We calculated the work function and density of states near the Fermi level for 10 films with (10-10) faces with LDA in SIESTA. The results are given in the table. All crystal structures had been relaxed beforehand with PBEsol.

```
crystal         crystal structure    film  work function (eV)  DOS within 0.2 eV of the Fermi level (states/eV per atom)
NiBi(10-10)             NiAs type   3.6 Å               4.608                                                       1.38
Hf2HC(10-10)                 R-3m   3.8 Å               3.544                                                       0.92
Hf2CN(10-10)                P-3m1   5.5 Å               3.065                                                       0.77
Zr2HfN3(10-10)              P-3m1  11.1 Å               3.564                                                       0.37
NiTe(10-10)             NiAs type  13.8 Å               4.781                                                       0.64
BaTl2(10-10)             P6_3/mmc  13.6 Å               3.904                                                       0.84
Ge3C(10-10)                P6_3mc  12.5 Å               4.914                                                       0.25
TiTaC2(10-10)                R-3m   3.6 Å               3.761                                                       0.37
Ti3CN2(10-10)               P-3m1   5.2 Å               3.787                                                       0.50
WMo2(10-10)             CdI2 type   7.7 Å               4.113                                                       0.90
```

Of all entries, Ge3C(10-10) had the largest work function (4.914 eV) and Hf2CN(10-10) the smallest work function (3.065 eV). Sorting the crystals by work function left their density of states near the Fermi level values in no recognisable order. Averaged over the 3 crystals that contain hafnium, the work function was 3.391 eV. The remaining crystals averaged 4.267 eV.